### Mean nearest-neighbour distance and band gap for a set of films with (001) faces that contain bismuth

This table summarizes mean nearest-neighbour distance and band gap of 10 films with (001) faces that contain bismuth, as computed at the r2SCAN level with the unnamed plane-wave code.

| crystal | crystal structure | film | mean nearest-neighbour distance (Å) | band gap (eV) |
|---|---|---|---|---|
| GaBiO3(001) | Pcca | 14.9 Å | 1.899 | 2.295 |
| LaBiO4(001) | C2/c | 6.2 Å | 2.133 | 1.244 |
| Li9Bi2Sb(001) | Immm | 21.0 Å | 2.799 | 0.990 |
| Bi2SO2(001) | Pnnm | 9.5 Å | 2.278 | 0.839 |
| La5Bi5S2O18(001) | – | 10 Å, S at the surface | 2.162 | 0.719 |
| La5Bi5Se2O18(001) | – | 10 Å, Se at the surface | 2.170 | 0.544 |
| In2Ni3Bi2(001) | C2/m | 10.5 Å | 2.582 | 0.000 |
| ThBiSe(001) | P4/nmm | 8.7 Å | 3.172 | 0.000 |
| La2BiTe(001) | I4_1/amd | 9.7 Å | 3.214 | 0.000 |
| Cu4BiAs3S4(001) | – | 11 Å, Bi at the surface | 2.245 | 0.000 |

The data show a tendency for mean nearest-neighbour distance to be smaller where band gap is larger. For Li9Bi2Sb(001) and La5Bi5Se2O18(001), the trend is reversed: 0.990 eV against 0.544 eV in band gap, but 2.799 Å against 2.170 Å in mean nearest-neighbour distance, so the mean nearest-neighbour distance of Li9Bi2Sb(001) is larger. On average, band gap is 1.128 eV for the 5 crystals that contain oxygen and 0.198 eV for the rest.